### Worked example on crystals of space group P3m1: minimum optical phonon frequency, density, volume per atom and band gap

The values in the table were not taken from experiment but calculated with PBEsol+D3 in SIESTA: they gave the minimum optical phonon frequency, density, volume per atom and band gap of 10 crystals of space group P3m1.

| crystal | min. optical phonon at Γ (cm⁻¹) | density (g/cm³) | volume per atom (Å³) | band gap (eV) |
|---|---|---|---|---|
| AlInBiP | 32.85 | 5.6 | 28.4 | 0.000 |
| Hg2SeS | 10.41 | 7.9 | 26.9 | 0.000 |
| Zn3Te2Se | 29.15 | 5.6 | 26.1 | 0.708 |
| Cd4TeS3 | 18.60 | 5.4 | 25.9 | 0.000 |
| Ga2In2Se3S | 20.49 | 5.1 | 25.7 | 0.380 |
| CdHgSeS | 28.62 | 6.9 | 25.6 | 0.189 |
| GaInAs2 | 40.55 | 5.5 | 25.4 | 0.000 |
| Al3SbAsP | 51.62 | 3.6 | 24.0 | 0.439 |
| Al2CS | 144.96 | 2.7 | 15.3 | 1.497 |
| GaInN2 | 100.98 | 6.6 | 13.4 | 0.336 |

The minimum optical phonon frequency was highest for Al2CS and lowest for Hg2SeS, with values of 144.96 cm⁻¹ and 10.41 cm⁻¹. Crystals with a larger volume per atom mostly had a lower minimum optical phonon frequency, though the tendency was not strict. Comparing AlInBiP with Cd4TeS3 gave a counterexample. The volume per atom of AlInBiP, 28.4 Å³, was larger than that of Cd4TeS3, 25.9 Å³, whereas its minimum optical phonon frequency, 32.85 cm⁻¹, was higher than the 18.60 cm⁻¹ found for Cd4TeS3.